## Table: band gap, transverse speed of sound and effective electron mass of crystals that contain magnesium

I've put the band gap, transverse speed of sound and effective electron mass of 11 crystals that contain magnesium into the table below. The figures come from PBE calculations run in VASP.

| crystal | structure | band gap (eV) | transverse speed of sound (km/s) | electron mass (mₑ) |
|---|---|---|---|---|
| Mg6Te3Se2S | P-62m | 1.11 | 2.3 | 0.32 |
| Mg2BeCd2Te5 | R3m | 1.34 | 1.7 | 0.13 |
| MgZn3Te2S2 | P3m1 | 0.50 | 2.3 | 0.13 |
| CaMg2Bi2 | P-3m1 | 0.40 | 2.0 | 0.03 |
| MgZn2CdSe4 | P-42m | 1.23 | 2.1 | 0.11 |
| Mg3ZnO4 | R-3m | 3.10 | 4.7 | 0.33 |
| MgBe3O4 | I-42m | 5.69 | 5.8 | 0.46 |
| Mg2SiSnP4 | I-4 | 1.64 | 3.3 | 0.51 |
| MgZn2TeS2 | Imm2 | 1.06 | 2.4 | 0.16 |
| MgZn4O5 | R-3m | 1.20 | 3.3 | 0.20 |
| Mg2TeS | R3m | 1.44 | 2.3 | 0.23 |

Broadly, the larger the effective electron mass, the higher the transverse speed of sound, though the rule is not strict. The trend breaks down for Mg6Te3Se2S and MgZn2TeS2. Although Mg6Te3Se2S has the larger effective electron mass of the two (0.32 mₑ and 0.16 mₑ), its transverse speed of sound is lower than that of MgZn2TeS2 (2.3 km/s and 2.4 km/s). Mg2SiSnP4 has the largest effective electron mass in the table, at 0.51 mₑ, and CaMg2Bi2 the smallest, at 0.03 mₑ.